### A comparison of band gap, transverse speed of sound and elastic constant C44 in crystals that contain lead

The table below lists the band gap, transverse speed of sound and elastic constant C44 of 10 crystals that contain lead, calculated with r2SCAN in VASP 6.6.1. The mean atomic mass given in the table is not a calculated quantity. It follows directly from the chemical formula. Whether all of these crystals can actually be made is not shown by calculations of this kind, and some of them exist only on paper.

```
crystal,structure,mean atomic mass (u),band gap (eV),transverse speed of sound (km/s),C44 (GPa)
Ba3PbO,Pm-3m,127.0,0.0,2.1,28.66
PbO,rock salt,111.6,0.0,2.0,31.86
Sc3PbC,Pm-3m,70.8,0.0,3.6,78.17
Sr3PbO,Pm-3m,97.2,0.0,2.6,41.19
Ca3PbO,Pm-3m,68.7,0.2,3.2,54.89
SnPb3Te4,Pm-3m,156.3,0.3,1.9,15.82
CaGe2PbO6,Fm-3m,48.9,0.7,4.2,154.86
Cd3PbTe4,P-43m,131.9,0.8,0.8,3.15
Pb3TeSeS,P3m1,143.4,0.8,1.9,43.06
MgAl4PbO8,F-43m,33.4,2.7,3.0,50.38
```

CaGe2PbO6 shows the highest transverse speed of sound in the set, 4.2 km/s, while the lowest transverse speed of sound, 0.8 km/s, is found for Cd3PbTe4. A positive relation between transverse speed of sound and elastic constant C44 is apparent. Crystals whose transverse speed of sound is higher generally have a higher elastic constant C44, though not in every case. Ba3PbO and Pb3TeSeS go against this tendency. Ba3PbO has the higher transverse speed of sound of the two (2.1 km/s against 1.9 km/s). Yet its elastic constant C44 is lower: 28.66 GPa against 43.06 GPa.